Table of net spin moment per atom, density of states near the Fermi level and degree of spin polarisation near the Fermi level for a set of crystals of three elements

Calculations with PBE in Quantum ESPRESSO 7.5 have now been completed for 11 crystals of three elements, and the table presents the resulting net spin moment per atom, density of states near the Fermi level and degree of spin polarisation near the Fermi level. The structures used here were relaxed beforehand with PBEsol. The mean atomic mass is given by the composition and is therefore independent of the calculations reported here.

```
crystal	net moment per atom (μB)	mean atomic mass (u)	DOS within 0.2 eV of the Fermi level (states/eV per atom)	degree of spin polarisation (%)
Fe2Co2Ni (I4mm)	1.86	57.6	1.2	75.8
Fe2CoNi (Pmmm)	1.81	57.3	1.0	54.2
MnPtSb (half-Heusler)	1.34	123.9	0.3	81.2
FeAuPt2 (P4/mmm)	1.01	160.7	0.9	65.7
CrGeTe2 (Pnnm)	1.00	95.0	0.3	93.9
FeNi6Pt (P4/mmm)	0.87	75.4	1.2	65.0
NbMnC (I-4m2)	0.71	53.3	0.6	24.1
YMnSi (P4/nmm)	0.61	57.3	0.7	42.9
Al2Co2Cu (I4/mmm)	0.49	47.1	0.7	52.3
NaMnP (P4/nmm)	0.44	36.3	0.5	34.2
Fe2WB4 (Immm)	0.19	48.4	0.5	55.2
```

The table shows a tendency for net spin moment per atom and mean atomic mass to increase together, though not without exceptions. One departure from the trend concerns Fe2Co2Ni and FeAuPt2. With a net spin moment per atom of 1.86 μB, Fe2Co2Ni lies above FeAuPt2 at 1.01 μB, but its mean atomic mass, 57.6 u, is lower than that of FeAuPt2, 160.7 u. The largest net spin moment per atom in the table belongs to Fe2Co2Ni (1.86 μB), the smallest to Fe2WB4 (0.19 μB).